**Density and mean nearest-neighbour distance: values for crystals of three elements**

The following entries cover 11 crystals of three elements. Their density and mean nearest-neighbour distance are calculated values, obtained with CHGNet 0.3.0 in the chgnet package. Mean atomic masses are derived from the formulae, not from the calculations.

```json
[
  {"crystal": "In4Sb3As (P-43m)", "density (g/cm³)": 5.4, "mean atomic mass (u)": 112.4, "mean nearest-neighbour distance (Å)": 2.7574},
  {"crystal": "NbSiC2 (P3m1)", "density (g/cm³)": 4.9, "mean atomic mass (u)": 36.3, "mean nearest-neighbour distance (Å)": 1.9552},
  {"crystal": "DyTaO4 (P2/c)", "density (g/cm³)": 8.9, "mean atomic mass (u)": 67.9, "mean nearest-neighbour distance (Å)": 1.9920},
  {"crystal": "NiSnO3 (R-3)", "density (g/cm³)": 6.5, "mean atomic mass (u)": 45.1, "mean nearest-neighbour distance (Å)": 2.0569},
  {"crystal": "ZrHfO2 (P321)", "density (g/cm³)": 9.6, "mean atomic mass (u)": 75.4, "mean nearest-neighbour distance (Å)": 2.1761},
  {"crystal": "MgZnS2 (P3m1)", "density (g/cm³)": 2.9, "mean atomic mass (u)": 38.5, "mean nearest-neighbour distance (Å)": 2.3813},
  {"crystal": "ZrHf5N6 (P-62m)", "density (g/cm³)": 12.6, "mean atomic mass (u)": 89.0, "mean nearest-neighbour distance (Å)": 2.2573},
  {"crystal": "VZnO3 (Cmcm)", "density (g/cm³)": 3.7, "mean atomic mass (u)": 32.9, "mean nearest-neighbour distance (Å)": 1.8519},
  {"crystal": "HfSnO4 (P4/mmm)", "density (g/cm³)": 9.0, "mean atomic mass (u)": 60.2, "mean nearest-neighbour distance (Å)": 2.2081},
  {"crystal": "RbNbF3 (cubic perovskite)", "density (g/cm³)": 4.5, "mean atomic mass (u)": 47.1, "mean nearest-neighbour distance (Å)": 2.4037},
  {"crystal": "Ta3SnS6 (P6_3/mcm)", "density (g/cm³)": 6.6, "mean atomic mass (u)": 85.4, "mean nearest-neighbour distance (Å)": 2.5215}
]
```

The mean nearest-neighbour distance ranges from 1.8519 Å for VZnO3 to 2.7574 Å for In4Sb3As. Crystals with a larger mean nearest-neighbour distance tend to have a higher mean atomic mass as well, although the relation is not strict. Compared with DyTaO4, MgZnS2 has the larger mean nearest-neighbour distance (2.3813 Å against 1.9920 Å) and yet the lower mean atomic mass (38.5 u against 67.9 u). A further exception is found in RbNbF3 and ZrHfO2. Although the mean nearest-neighbour distance of RbNbF3 is larger, at 2.4037 Å compared with 2.1761 Å, its mean atomic mass (47.1 u) is lower than that of ZrHfO2 (75.4 u).